## Crystals that contain selenium: band gaps

The band gaps of 10 crystals that contain selenium were computed at the G0W0@LDA level with ABINIT. The table below collects the results. The geometries had been relaxed with a different method, PBEsol, prior to these calculations. Mean atomic masses were taken from the formulas and did not come from the calculations.

```
crystal,structure,mean atomic mass (u),band gap (eV)
TiPbSeO2,P4mm,73,1.86
Cs2HgSe,Heusler,136,2.57
CsKMgSe2,P-4m2,71,2.61
Sr3SeO2,P-3m1,62,2.86
SrZrSeO2,P4/mmm,58,3.05
Ba2SeS,P4/mmm,96,3.07
Rb2Se,antifluorite,83,3.20
Mg2SeS,P4/mmm,40,3.45
RbLiSe,P4/nmm,57,3.72
Mg2SeS,P-4m2,40,4.06
```

As a tendency, the band gap was smaller for crystals with a higher mean atomic mass. Ba2SeS was an exception when compared with CsKMgSe2. Its mean atomic mass was higher, 96 u against 71 u, and yet its band gap was larger, 3.07 eV against 2.61 eV. Of all entries, the band gap of Mg2SeS (P-4m2) was largest (4.06 eV), and that of TiPbSeO2 was smallest (1.86 eV).

Calculations of this kind did not show whether all of these crystals can be made, and some exist only on paper.